## The Fermi velocities of crystals of three elements

Below, the Fermi velocities of 12 crystals of three elements are shown. These values were obtained from r2SCAN calculations in GPAW. The crystal structures were relaxed beforehand with PBEsol. This is a different method. The mean atomic mass is fixed by the formula. It is not obtained from the calculations.

| crystal | structure | mean Fermi velocity (×10⁵ m/s) | mean atomic mass (u) |
|---|---|---|---|
| TiTaMo2 | Cmm2 | 3.8 | 105 |
| GeSnPb2 | P3m1 | 7.8 | 151 |
| TiWN2 | P-6m2 | 2.5 | 65 |
| TaAlCo2 | P4/mmm | 4.0 | 81 |
| TaSnC2 | P-4m2 | 5.5 | 81 |
| AlRu2Mo | Heusler | 2.4 | 81 |
| Ti2SiGe | C2/m | 3.8 | 49 |
| AlCuO2 | R3m | 1.1 | 31 |
| Hg2SeS | R-3m | 5.2 | 128 |
| NbVSi2 | Immm | 5.7 | 50 |
| NbW2Mo | P4mm | 7.8 | 139 |
| AuSnBi | P3m1 | 11.3 | 175 |

At the top of the range in Fermi velocity stands AuSnBi, with 11.3 ×10⁵ m/s. At the bottom stands AlCuO2, with 1.1 ×10⁵ m/s. In most cases, a higher mean atomic mass goes with a higher Fermi velocity. Exceptions may occur. One exception is TiTaMo2 compared with NbVSi2: TiTaMo2 has the higher mean atomic mass of the two (105 u against 50 u), yet its Fermi velocity is lower (3.8 ×10⁵ m/s against 5.7 ×10⁵ m/s).